# Lattice parameter a, minimum optical phonon frequency, maximum zone-centre phonon frequency without LO shift and lattice parameter b of crystals of space group P2/c

Here we look at 10 crystals of space group P2/c. Their lattice parameter a, minimum optical phonon frequency, maximum zone-centre phonon frequency without LO shift and lattice parameter b were calculated with CHGNet 0.3.0 in the chgnet package and are given in the table.

| crystal | a (Å) | min. optical phonon at Γ (cm⁻¹) | max. phonon at Γ, no LO shift (cm⁻¹) | b (Å) |
|---|---|---|---|---|
| TaInO4 | 4.89 | 93 | 742 | 5.88 |
| ZrWO4 | 5.70 | 73 | 747 | 5.70 |
| ZnTeO4 | 4.75 | 83 | 660 | 5.75 |
| DyTaO4 | 5.13 | 92 | 777 | 5.53 |
| ZnSeO4 | 4.63 | 90 | 737 | 5.68 |
| GdTaO4 | 5.18 | 87 | 772 | 5.61 |
| LuTaO4 | 4.99 | 77 | 774 | 5.79 |
| YTaO4 | 5.14 | 101 | 797 | 5.56 |
| ZrGeO4 | 5.51 | 111 | 848 | 5.53 |
| NbMnO4 | 4.72 | -173 | 700 | 5.78 |

Of the crystals in the table, ZrWO4 has the largest lattice parameter a, at 5.70 Å, and ZnSeO4 has the smallest lattice parameter a, at 4.63 Å. On the whole, the lattice parameter a goes up with the maximum zone-centre phonon frequency without LO shift: where the maximum zone-centre phonon frequency without LO shift is higher, the lattice parameter a tends to be larger too. Not every pair fits. DyTaO4 has a maximum zone-centre phonon frequency without LO shift of 777 cm⁻¹ and ZrWO4 one of 747 cm⁻¹, so the maximum zone-centre phonon frequency without LO shift of DyTaO4 is higher, but the lattice parameter a of DyTaO4 is smaller: 5.13 Å, compared with 5.70 Å for ZrWO4. A short word on reading the phonon frequencies below: where a value is negative, the frequency is in fact imaginary, which means the structure is unstable in this form.